Calculated density, minimum direct gap, elastic constant C13 and Young's modulus, crystals that contain oxygen

Below are density, minimum direct gap, elastic constant C13 and Young's modulus for 11 crystals that contain oxygen. All numbers come from our own vdW-DF-cx calculations in SIESTA.

\begin{tabular}{lrrrrr}
\hline
crystal & structure & density (g/cm³) & minimum direct gap (eV) & C13 (GPa) & Young's modulus (GPa) \\
\hline
HfO2 & P4\_2/nmc & 10.55 & 4.675 & 87.65 & 240.43 \\
ZrO2 & P4\_2/nmc & 6.08 & 4.011 & 77.46 & 221.04 \\
LiNbO3 & R3c & 4.59 & 3.383 & 72.72 & 154.11 \\
Li2TaSbO6 & R3 & 6.40 & 2.966 & 89.33 & 235.10 \\
Ba2CuO2F & R-3m & 5.01 & 2.389 & 37.90 & 35.43 \\
CuScO2 & R-3m & 4.59 & 2.344 & 103.11 & 124.01 \\
GeSnO2 & P4mm & 5.80 & 1.741 & 12.89 & 57.61 \\
GePbO2 & P4mm & 7.94 & 1.552 & 27.23 & 56.61 \\
LiBiSO & P4/nmm & 6.58 & 1.450 & 43.53 & 103.27 \\
KLaSn2O6 & P4/mmm & 6.13 & 1.318 & 83.03 & 212.75 \\
TiPbSO2 & P4/mmm & 6.95 & 0.257 & 40.01 & 177.16 \\
\hline
\end{tabular}

The table shows the elastic constant C13 mostly following the Young's modulus: higher Young's modulus, higher elastic constant C13. Not every pair follows the pattern. For ZrO2 and CuScO2, the Young's moduli are 221.04 GPa and 124.01 GPa, so ZrO2 has the higher Young's modulus, yet the elastic constants C13 are 77.46 GPa and 103.11 GPa, and the elastic constant C13 of ZrO2 is the lower one. One more counterexample comes from GeSnO2 and Ba2CuO2F. For Young's modulus, we get 57.61 GPa for GeSnO2 and 35.43 GPa for Ba2CuO2F. For elastic constant C13, we get 12.89 GPa for GeSnO2 and 37.90 GPa for Ba2CuO2F. So GeSnO2 has the higher Young's modulus but the lower elastic constant C13. CuScO2 has the highest elastic constant C13 in the table, at 103.11 GPa, and GeSnO2 the lowest, at 12.89 GPa.